Maximum shift of a host atom and density of states near the Fermi level of point defects in crystals that contain nitrogen

The table lists the maximum shift of a host atom and density of states near the Fermi level of 19 point defects in crystals that contain nitrogen, calculated with PBE in the unnamed code.

| crystal | crystal structure | defect | max. shift of a host atom (Å) | DOS within 0.4 eV of the Fermi level (states/eV per atom) |
|---|---|---|---|---|
| Ta2NbVN4 | Cm | V-on-Ta antisite (site 1 of 2), cell of 24 atoms | 0.04 | 0.14 |
| Hf4CN3 | Cmmm | Hf vacancy (next to 2 C and 4 N), cell of 31 atoms | 0.11 | 0.22 |
| HfN | rock salt | C interstitial, cell of 33 atoms | 1.39 | 0.28 |
| ZrN | rock salt | Zr vacancy, cell of 53 atoms | 0.08 | 0.29 |
| Zr3TiN4 | P4/mmm | Zr vacancy (site 2 of 2), +0.75% biaxial strain in the (001) plane, cell of 31 atoms | 0.20 | 0.31 |
| ZrHfN2 | C2/m | N vacancy (next to 4 Hf and 2 Zr), cell of 31 atoms | 0.06 | 0.33 |
| NbMo2CN2 | P3m1 | H interstitial, cell of 25 atoms | 0.04 | 0.33 |
| ZrHfNbN3 | Imm2 | Zr vacancy, cell of 29 atoms | 0.13 | 0.34 |
| ZrHf5TiN7 | R3m | N vacancy (site 7 of 7), cell of 41 atoms | 0.13 | 0.34 |
| Nb3CN2 | P-6m2 | Nb vacancy (next to 3 C and 3 N), cell of 23 atoms | 0.14 | 0.34 |
| Zr2Hf2NbN5 | R3m | N vacancy (next to 3 Hf and 3 Nb), cell of 39 atoms | 0.04 | 0.34 |
| HfW5N6 | P-31m | W vacancy (site 3 of 3), cell of 35 atoms | 0.14 | 0.36 |
| HfTi3CN3 | R3m | Ti-on-Hf antisite, cell of 32 atoms | 0.05 | 0.37 |
| ZrTi5N6 | C2/m | Zr-on-Ti antisite (site 1 of 3), cell of 24 atoms | 0.06 | 0.40 |
| W3Mo5N8 | Cm | N vacancy (site 3 of 6), cell of 31 atoms | 0.13 | 0.42 |
| ZrTi2N3 | I4/mmm | N vacancy (next to 5 Ti and 1 Zr), cell of 29 atoms | 0.12 | 0.44 |
| Nb2CN | Imm2 | Nb vacancy, cell of 31 atoms | 0.20 | 0.46 |
| HfMoN2 | P-6m2 | N vacancy, cell of 35 atoms | 0.15 | 0.47 |
| Zr3CN | R3c | C-on-N antisite, cell of 30 atoms | 0.03 | 0.62 |

Across these crystals, density of states near the Fermi level and maximum shift of a host atom vary without a clear connection. The maximum shift of a host atom ranges from 0.03 Å for the C-on-N antisite in Zr3CN to 1.39 Å for the C interstitial in HfN.